Computed density, mean nearest-neighbour distance, density of states near the Fermi level and formation energy for crystals of space group P4/mmm

The table lists the density, mean nearest-neighbour distance, density of states near the Fermi level and formation energy of 10 crystals of space group P4/mmm, calculated with PBEsol in GPAW.

```
crystal,density (g/cm³),mean nearest-neighbour distance (Å),DOS within 0.2 eV of the Fermi level (states/eV per atom),formation energy (eV/atom)
TiAl5Rh,4.25,2.5751,0.39,-0.5459
Na4OsSN2,4.40,2.3129,0.17,-0.3691
VTeF2,4.67,2.0922,0.81,-1.7358
Al3NiCu2,5.90,2.5191,0.22,-0.3613
Ba2ZrNbO6,6.55,2.2184,0.22,-3.1526
CdSiSb2,7.09,3.0179,0.47,0.2919
Fe4Co3Pd,9.02,2.4512,0.68,-0.0134
NbCo2Cu,9.52,2.5258,0.20,-0.1159
Ga5PtW2,12.39,2.6884,0.53,0.0994
Ta2CoCu,14.19,2.6626,1.05,0.0041
```

In most cases, the larger the mean nearest-neighbour distance, the higher the formation energy. The trend does not hold for TiAl5Rh and Fe4Co3Pd, among others: TiAl5Rh has the larger mean nearest-neighbour distance of the two (2.5751 Å against 2.4512 Å) but a lower formation energy (-0.5459 eV/atom against -0.0134 eV/atom). Ba2ZrNbO6 sits at the bottom of the formation energy range with -3.1526 eV/atom, and CdSiSb2 at the top with 0.2919 eV/atom.